**Computed band gap and volume per atom of selected crystals of three elements**

The band gap and volume per atom of 18 crystals of three elements are given in the table below. None of these values is measured: each was calculated with LDA in ABINIT.

```
crystal,structure,band gap (eV),volume per atom (Å³)
MgCdSe2,P3m1,1.254,26.248
SnSiO4,F-43m,3.102,21.837
Ga4As3P,P-43m,0.813,21.333
Al2CdS4,I-4,2.897,21.273
Ca3SnO,Pm-3m,0.000,20.795
TaAlPt,half-Heusler,0.487,17.665
Al2CuAg,R3m,0.000,14.462
ZrSnO3,cubic perovskite,1.723,13.754
MgInNi2,Heusler,0.000,13.633
Ga3AlN4,P-43m,2.610,10.817
Li2SeO3,Cc,3.601,10.741
Ta2NbN3,P-6m2,0.000,10.403
GaAl3N4,P-43m,3.399,10.382
BPO4,I-4,7.549,10.241
ZnBe2Cu3,P-3m1,0.000,10.115
Zr2AlB6,R-3m,0.000,9.445
Al5InN6,P-3m1,3.021,8.725
Si3GeO8,Cmmm,4.283,7.972
```

Averaged over the 6 crystals that contain oxygen, the band gap is 3.376 eV, compared with 1.207 eV for the rest. Knowing the band gap of a crystal in this table does not say much about its volume per atom.

It is worth bearing in mind that LDA usually gives band gaps smaller than those measured.